The table collects PET-OMat-S results from UPET 0.3.1 for the mean nearest-neighbour distance and density of 8 crystals with the zinc-blende structure.

| crystal | mean nearest-neighbour distance (Å) | density (g/cm³) |
|---|---|---|
| TiAs | 2.493 | 4.27 |
| NiSb | 2.464 | 6.50 |
| BSb | 2.284 | 6.00 |
| ZrC | 2.205 | 5.19 |
| NiS | 2.175 | 4.76 |
| TiC | 2.051 | 3.74 |
| MnN | 1.864 | 5.74 |
| HfC | 2.180 | 9.91 |

We find no clear connection between the mean nearest-neighbour distance and the density of these crystals. The density separates ZrC (5.19 g/cm³) clearly from HfC (9.91 g/cm³), even though their values of mean nearest-neighbour distance are nearly equal at 2.205 Å and 2.180 Å. Moving one element down its group gives the series TiC 2.051 Å, ZrC 2.205 Å, HfC 2.180 Å, but the mean nearest-neighbour distance does not change in one direction. Of all crystals listed, TiAs shows the largest mean nearest-neighbour distance, at 2.493 Å, while MnN shows the smallest, at 1.864 Å.